Calculated minimum direct gap and lattice parameter a of crystals of space group R-3c that contain oxygen

For 12 crystals of space group R-3c that contain oxygen we computed the minimum direct gap and lattice parameter a at the LDA level in SIESTA 5.4.2. The results are given in the following table.

\begin{tabular}{lrr}
\hline
crystal & minimum direct gap (eV) & a (Å) \\
\hline
Bi2O3 & 2.23 & 6.270 \\
YScO3 & 3.71 & 5.574 \\
In2O3 & 1.18 & 5.507 \\
ScInO3 & 1.94 & 5.471 \\
TaAgO3 & 1.77 & 5.428 \\
Sc2O3 & 4.27 & 5.279 \\
CdGeO3 & 1.13 & 5.266 \\
AlInO3 & 2.25 & 5.142 \\
LiTaO3 & 3.30 & 5.136 \\
ZnGeO3 & 1.38 & 5.131 \\
Ga2O3 & 3.08 & 4.986 \\
CdCO3 & 3.91 & 4.939 \\
\hline
\end{tabular}

For the minimum direct gap, the range runs from 1.13 eV for CdGeO3 up to 4.27 eV for Sc2O3. The minimum direct gap does not follow the lattice parameter a in any obvious way here. The 3 crystals that contain scandium have a mean minimum direct gap of 3.31 eV, compared with 2.25 eV for the others.